The values of net spin moments per atom in this table are calculated, not measured. They come from PBE runs in FLEUR for 8 crystals of space group Pmm2. Before these calculations, each structure had been relaxed with PBEsol. Mean atomic masses are taken from the formulas.

| crystal | net moment per atom (μB) | mean atomic mass (u) |
|---|---|---|
| Co3CuAg2Sn2 | 0.4 | 87 |
| CrNiAs | 0.7 | 62 |
| MnCrNi2As2 | 0.8 | 62 |
| CoCu | 0.8 | 61 |
| MnFe2Pd4Pt5 | 1.1 | 131 |
| MnFe2Ni6Pd3 | 1.2 | 70 |
| Mn2NiCuBiSb | 1.4 | 94 |
| Fe3Co4Ni5 | 1.5 | 58 |

In this set, the net spin moment per atom does not follow the mean atomic mass in any clear way. The mean net spin moment per atom is 1.3 μB for the 3 crystals that contain iron. It is 0.8 μB for the remaining ones.